Below are 11 point defects in crystals that contain selenium with their maximum gap near the Fermi level and distance to the site's neighbours. All values are calculated, with r2SCAN in VASP.

```
crystal,crystal structure,defect,max. gap near the Fermi level (eV),mean distance to neighbours (Å)
Pb3Se2S,I4/mmm,"P-doped, cell of 30 atoms",0.5,2.92
BiSb3Se6,–,"Cd-doped, sheet, cell of 20 atoms",0.9,2.88
Mg2SeS,P-4m2,"Br-doped, cell of 32 atoms",3.3,2.81
MgHgSe2,P3m1,5.56% Sb,0.4,2.77
Li2Se,antifluorite,"Cl-doped, cell of 48 atoms",3.3,2.73
LiGaSe2,I-42d,"Ag-doped, cell of 32 atoms",2.3,2.63
Mg2CdSe2S,Cmc2_1,8.33% As,1.6,2.62
ZrSeS,–,"P-doped, sheet, cell of 36 atoms",1.0,2.54
Zn5Te2Se2S,Imm2,20% Ga,0.3,2.48
Zn3Se2S,P3m1,"P-doped, cell of 24 atoms",2.0,2.32
Ag3SeNO3,R3c,"P-doped, cell of 32 atoms",0.9,1.57
```

I see no clear relation between the distance to the site's neighbours and the maximum gap near the Fermi level in this table.